Crystals of three elements: elastic constant C44, elastic constant C33, elastic constant C11 and Young's modulus

For 16 crystals of three elements, SevenNet 0.13.0 calculations at the SevenNet-0 level give the elastic constant C44, elastic constant C33, elastic constant C11 and Young's modulus shown below.

| crystal | structure | C44 (GPa) | C33 (GPa) | C11 (GPa) | Young's modulus (GPa) |
|---|---|---|---|---|---|
| Nb2GeO6 | P-3m1 | 95.92 | 232.32 | 272 | 205 |
| Sc3InN4 | R-3m | 78.39 | 300.11 | 314 | 227 |
| TiRuO4 | P-42_1m | 70.16 | 331.93 | 258 | 186 |
| HfTiN2 | P4/mmm | 69.96 | 584.76 | 444 | 304 |
| Mn2CdO4 | I4_1/a | 53.87 | 155.60 | 182 | 93 |
| NbMnFe4 | P6_3mc | 50.37 | 263.57 | 208 | 146 |
| CuOsO3 | R-3c | 44.12 | 226.59 | 275 | 99 |
| Nb4NiSn | P4/mcc | 42.78 | 262.12 | 180 | 80 |
| MgZn4O5 | R3m | 33.16 | 210.28 | 197 | 105 |
| AlCuAg | P3m1 | 23.83 | 185.21 | 123 | 58 |
| Hf2AlCu | P3m1 | 18.24 | 123.45 | 91 | 37 |
| HfPtBi | I4mm | 17.06 | 90.00 | 140 | 62 |
| YHF2 | P4/mmm | 11.68 | 184.47 | 191 | 76 |
| TaSi4Ge5 | I-4m2 | 10.36 | 133.16 | 112 | 46 |
| CdCu3S4 | P3m1 | 9.66 | 105.46 | 93 | 37 |
| Cd2AsBr | P3m1 | 1.88 | 11.07 | 43 | 13 |

By and large, the crystals with the higher Young's modulus are also those with the higher elastic constant C44. HfTiN2 and Nb2GeO6 break the pattern. The Young's modulus of HfTiN2 is higher (304 GPa against 205 GPa), but its elastic constant C44 is lower (69.96 GPa against 95.92 GPa). A further exception is MgZn4O5 against Mn2CdO4: its Young's modulus is higher (105 GPa against 93 GPa), but its elastic constant C44 is lower (33.16 GPa against 53.87 GPa). Averaged over the 5 crystals that contain oxygen, the elastic constant C44 is 59.45 GPa. Over the remaining crystals it is 30.38 GPa. Of all entries, Nb2GeO6 has the highest elastic constant C44 (95.92 GPa) and Cd2AsBr the lowest (1.88 GPa).